## Density of states near the Fermi level and volume per atom in crystals of space group C222

This table covers 14 crystals of space group C222. For each, it gives the density of states near the Fermi level and volume per atom. We calculated them with PBEsol in VASP.

```json
[
  {"crystal": "Sn5Pb3", "DOS within 0.2 eV of the Fermi level (states/eV per atom)": 0.51, "volume per atom (Å³)": 28.473},
  {"crystal": "AuPdPb4Sb4", "DOS within 0.2 eV of the Fermi level (states/eV per atom)": 0.48, "volume per atom (Å³)": 26.371},
  {"crystal": "CuAuSn8", "DOS within 0.2 eV of the Fermi level (states/eV per atom)": 0.46, "volume per atom (Å³)": 24.088},
  {"crystal": "Ga5Pb3", "DOS within 0.2 eV of the Fermi level (states/eV per atom)": 0.44, "volume per atom (Å³)": 23.159},
  {"crystal": "NiPdSn8", "DOS within 0.2 eV of the Fermi level (states/eV per atom)": 0.34, "volume per atom (Å³)": 22.883},
  {"crystal": "NiCuSn8", "DOS within 0.2 eV of the Fermi level (states/eV per atom)": 0.39, "volume per atom (Å³)": 22.738},
  {"crystal": "Zr2TaGe6", "DOS within 0.2 eV of the Fermi level (states/eV per atom)": 0.30, "volume per atom (Å³)": 16.960},
  {"crystal": "Ta3Si4As2", "DOS within 0.2 eV of the Fermi level (states/eV per atom)": 0.36, "volume per atom (Å³)": 14.901},
  {"crystal": "Ti2TaSi6", "DOS within 0.2 eV of the Fermi level (states/eV per atom)": 0.30, "volume per atom (Å³)": 13.983},
  {"crystal": "Ti2MoSi6", "DOS within 0.2 eV of the Fermi level (states/eV per atom)": 0.29, "volume per atom (Å³)": 13.578},
  {"crystal": "Nb2CrSi6", "DOS within 0.2 eV of the Fermi level (states/eV per atom)": 0.42, "volume per atom (Å³)": 13.545},
  {"crystal": "V3Si4As2", "DOS within 0.2 eV of the Fermi level (states/eV per atom)": 0.40, "volume per atom (Å³)": 13.085},
  {"crystal": "Ti2TaCo6", "DOS within 0.2 eV of the Fermi level (states/eV per atom)": 1.16, "volume per atom (Å³)": 12.022},
  {"crystal": "Fe5Ni3", "DOS within 0.2 eV of the Fermi level (states/eV per atom)": 0.91, "volume per atom (Å³)": 10.922}
]
```

We find no clear link between the density of states near the Fermi level and the volume per atom here. Of all crystals here, Sn5Pb3 has the largest volume per atom, with 28.473 Å³. At the other end is Fe5Ni3, with 10.922 Å³.